Using FLEUR with PBEsol, we computed the Fermi velocity and density of states near the Fermi level of 16 crystals of space group Fm-3m, and the table reports the results. Relaxation of the crystal structures had been carried out earlier, with PBE. The mean atomic mass needs no calculation, since it follows from the chemical formula alone.

| crystal | mean Fermi velocity (×10⁵ m/s) | mean atomic mass (u) | DOS within 0.2 eV of the Fermi level (states/eV per atom) |
|---|---|---|---|
| ZnPb3 | 10.080 | 171.74 | 0.49 |
| Li3In | 8.373 | 33.91 | 0.40 |
| Li3Pb | 8.259 | 57.00 | 0.33 |
| YCd3 | 8.217 | 106.53 | 0.34 |
| YAl3 | 7.244 | 42.46 | 0.61 |
| YAg3 | 6.098 | 103.13 | 0.60 |
| TaNb3 | 5.242 | 114.92 | 1.50 |
| Ni3Sb | 5.030 | 74.46 | 0.69 |
| Mo3Si | 4.532 | 78.98 | 0.72 |
| Fe3Sn | 3.301 | 71.56 | 0.89 |
| Fe3Ge | 2.946 | 60.04 | 0.83 |
| Os3Si | 2.793 | 149.69 | 1.39 |
| GaFe3 | 2.530 | 59.31 | 0.94 |
| AlFe3 | 2.511 | 48.63 | 0.89 |
| Fe3Si | 2.440 | 48.91 | 0.80 |
| Ni3Pt | 2.160 | 92.79 | 1.81 |

- The values of the density of states near the Fermi level span a range between Li3Pb, at 0.33 states/eV per atom, and Ni3Pt, at 1.81 states/eV per atom.
- A higher density of states near the Fermi level is mostly accompanied by a lower Fermi velocity in this set, though not in every case.
- Compared with Fe3Si, TaNb3 has a higher density of states near the Fermi level (1.50 states/eV per atom versus 0.80 states/eV per atom) but a Fermi velocity that is higher (5.242 ×10⁵ m/s versus 2.440 ×10⁵ m/s), contrary to the general tendency.
- For Fe3Si 0.80 states/eV per atom, Fe3Ge 0.83 states/eV per atom, Fe3Sn 0.89 states/eV per atom, which varies one element down a group of the periodic table, each step raises the density of states near the Fermi level.